In the table, 8 phosphorus-doped crystals are given with their distance to the site's neighbours, substitution energy and change in volume per atom, which were obtained from PET-OMat-S calculations in UPET.

```
crystal   crystal structure                                                              defect  mean distance to neighbours (Å)  substitution energy (eV)  change in volume (%)
WB2                P6_3/mmc                                           P-doped, cell of 48 atoms                            2.011                     1.553                  1.37
MgC2                 I4/mmm                                           P-doped, cell of 24 atoms                            1.594                     1.295                  0.96
Nb4VSe8            P6_3/mmc                                           P-doped, cell of 26 atoms                            2.462                     1.273                 -0.24
Cd2TeSe               P-4m2  P-doped, −2.4% biaxial strain in the (001) plane, cell of 32 atoms                            2.505                     1.024                 -1.42
In2TeSe                R-3m                                           P-doped, cell of 28 atoms                            2.833                     0.745                 -1.81
SiGe7                 P-43m                                           P-doped, cell of 64 atoms                            2.451                     0.154                 -0.24
Hf2Si3C5               P3m1                                           P-doped, cell of 30 atoms                            2.265                    -0.507                  3.35
Rh2As          antifluorite                                           P-doped, cell of 24 atoms                            2.420                    -0.871                 -1.21
```

The distance to the site's neighbours of P-doped In2TeSe, 2.833 Å, is the largest value in the table. At the other end, 1.594 Å is obtained for P-doped MgC2. In general, the distance to the site's neighbours is smaller where the change in volume per atom is larger. This does not hold for every pair. P-doped Hf2Si3C5 has a larger change in volume per atom than P-doped MgC2 (3.35 % against 0.96 %), but a larger distance to the site's neighbours (2.265 Å against 1.594 Å). Among the listed crystals, 3 contain selenium. Their mean distance to the site's neighbours is 2.600 Å, against 2.148 Å for the others. Only neutral defects are considered, and atoms are taken to be exchanged with the pure elements in the energies given.